For 8 crystals of space group Pmn2_1, the maximum atomic spin moments were calculated with HSE06, using the unnamed plane-wave code, and are listed below. Before these calculations, all structures had been relaxed with PBEsol. The calculations do not determine the mean atomic mass, which the formula gives.

```
crystal  mean atomic mass (u)  max. spin moment of an atom (μB)
FeSbTeC                  79.3                             2.747
TiMnO4                   27.8                             2.654
FeIrTeC                  96.9                             2.631
FeRuCS                   50.2                             2.600
MgCoO2                   28.8                             2.479
TaCrO4                   49.5                             2.373
TiCrO4                   27.3                             1.736
TiVO4                    27.1                             0.807
```

Of all entries, FeSbTeC has the largest maximum atomic spin moment (2.747 μB) and TiVO4 the smallest maximum atomic spin moment (0.807 μB). Across the table, the maximum atomic spin moment mostly increases with the mean atomic mass. Compared with TiMnO4, FeRuCS has a higher mean atomic mass (50.2 u against 27.8 u) but a maximum atomic spin moment that is smaller (2.600 μB against 2.654 μB). This pair runs against the tendency. The 3 crystals that contain titanium have a mean maximum atomic spin moment of 1.732 μB, the others a mean of 2.566 μB.